Crystals that contain carbon: calculated density and volume per atom

This table gives the density and volume per atom for 18 crystals that contain carbon. The values come from calculations with LDA, done in VASP. The column with the mean atomic mass is not a computed result. It is derived from the formula.

| crystal | density (g/cm³) | mean atomic mass (u) | volume per atom (Å³) |
|---|---|---|---|
| CO2 (C2) | 2.71 | 15 | 8.99 |
| VSbC2 (R3m) | 5.09 | 49 | 16.03 |
| LaNdB8C4 (I4/mmm) | 5.51 | 30 | 8.99 |
| YNiBC (P4/nmm) | 6.15 | 43 | 11.50 |
| Ti2InC (P6_3/mmc) | 6.45 | 56 | 14.32 |
| GeSn4C3 (P3m1) | 6.60 | 73 | 18.36 |
| Nb2GeC (P3m1) | 6.87 | 68 | 16.34 |
| Ti3Nb3C2N4 (P3m1) | 6.99 | 42 | 9.94 |
| TaSbC2 (R3m) | 7.47 | 82 | 18.15 |
| HfSiC2 (R3m) | 7.52 | 58 | 12.74 |
| HfSnC2 (P-4m2) | 8.56 | 80 | 15.57 |
| YAg3C (Pm-3m) | 8.61 | 85 | 16.38 |
| MoC (rock salt) | 8.92 | 54 | 10.05 |
| Zr2Ta2SiC3 (R3m) | 9.65 | 76 | 13.09 |
| Ta2V2SiC3 (R3m) | 9.85 | 66 | 11.12 |
| Hf2Mo2C3N (R3m) | 11.53 | 75 | 10.78 |
| Hf2CN (Pnnm) | 13.72 | 96 | 11.59 |
| Ta6CN2 (P-31m) | 15.87 | 125 | 13.09 |

The table shows a link between the two properties. A higher mean atomic mass mostly comes with a higher density. TaSbC2 and Ta2V2SiC3 go against this tendency. The mean atomic mass of TaSbC2 is higher, 82 u against 66 u. Yet its density is lower, 7.47 g/cm³ against 9.85 g/cm³. TaSbC2 has the heavier atoms, yet it is the less dense of the two. The reason is the volume per atom, 18.15 Å³ for TaSbC2 and 11.12 Å³ for Ta2V2SiC3. The extra room more than makes up for the extra mass. The tendency also fails for GeSn4C3 and MoC. Of the two, GeSn4C3 has the higher mean atomic mass, 73 u against 54 u. Even so, its density of 6.60 g/cm³ is lower than the value of 8.92 g/cm³ for MoC. GeSn4C3 is less dense than MoC, although its atoms are heavier. Its atoms take up more room: 18.36 Å³ against 10.05 Å³. This explains the difference, since density is mean atomic mass over volume per atom.